None of the numbers below were measured. The Debye temperature, shear modulus and mean nearest-neighbour distance of these 9 crystals that contain cadmium were calculated with PBE+D3(BJ) in CP2K 2026.2. The mean atomic mass is simply worked out from the formula, not calculated like the other properties.

```
crystal	structure	elastic Debye temperature (K)	mean atomic mass (u)	shear modulus (GPa)	mean nearest-neighbour distance (Å)
Cd4TeSe3	P-43m	164	101.8	12.9	2.690
CdSe	zinc blende	175	95.7	13.8	2.661
CdSnAs2	R-3m	243	95.2	29.6	2.836
CdHgS2	P-4m2	176	94.3	14.6	2.550
Cd3SeS2	I-4m2	195	80.1	15.0	2.567
CdS	zinc blende	208	72.2	15.8	2.551
CdS	NiAs type	199	72.2	15.2	2.742
ZnCd2SeS2	P3m1	215	72.2	17.0	2.461
BaCdO2	P4/mmm	319	70.4	41.1	2.613
```

Put the crystals in order of Debye temperature, and they are also in order of shear modulus, with no exceptions.